**Calculated electron affinity, minimum direct gap and ionisation energy of films with (11-20) faces**

The electron affinity, minimum direct gap and ionisation energy shown here for 17 films with (11-20) faces were not measured but calculated, with r2SCAN as implemented in VASP. The atomic positions and cell shapes were taken from an earlier relaxation with PBE.

```
crystal            crystal structure             film  electron affinity (eV)  minimum direct gap (eV)  ionisation energy (eV)
KNaCl2(11-20)                   R-3m           10.6 Å                    1.17                      5.1                     6.2
MgTe(11-20)                 wurtzite            9.2 Å                    2.95                      3.3                     6.2
Sr2H3I(11-20)                  P-3m1            6.4 Å                    0.91                      3.2                     4.1
LiO(11-20)                  P6_3/mmc            7.9 Å                    2.40                      2.4                     4.8
Si3Sn(11-20)                     R3m  4.1 Å, H-capped                    2.98                      2.3                     5.2
Ga5As4P(11-20)                   R3m            4.0 Å                    3.66                      2.1                     5.5
Al2PN(11-20)                    P3m1            7.0 Å                    3.57                      2.0                     5.5
MgSiN2(11-20)                    R3m            9.3 Å                    2.99                      1.9                     4.9
Al4C3(11-20)                    R-3m            6.7 Å                    3.17                      1.9                     4.9
Ga5As3P2(11-20)                  R3m            8.0 Å                    3.96                      1.8                     5.4
Al2InSb3(11-20)                 P3m1            9.0 Å                    3.95                      1.4                     5.0
Ge2SnTeSe2(11-20)               P3m1            4.2 Å                    3.90                      1.4                     5.1
Ga2AsP(11-20)                    R3m            8.0 Å                    4.11                      1.2                     5.3
AlB2P3(11-20)                   P3m1            6.8 Å                    4.64                      1.1                     5.6
GeSn(11-20)                     R-3m  6.6 Å, H-capped                    3.89                      1.0                     4.9
GaInSbP(11-20)                  P3m1            6.4 Å                    4.59                      0.9                     5.1
Al2CS(11-20)                     R3m            5.2 Å                    4.24                      0.3                     4.5
```

The electron affinity was largest for AlB2P3(11-20), at 4.64 eV, and smallest for Sr2H3I(11-20), at 0.91 eV. A tendency was apparent for the minimum direct gap to be smaller in crystals whose electron affinity was larger. A comparison of Ga5As3P2(11-20) and GeSn(11-20) gave a contrary result: Ga5As3P2(11-20) had a larger electron affinity (3.96 eV, against 3.89 eV for GeSn(11-20)), but its minimum direct gap was larger (1.8 eV, against 1.0 eV).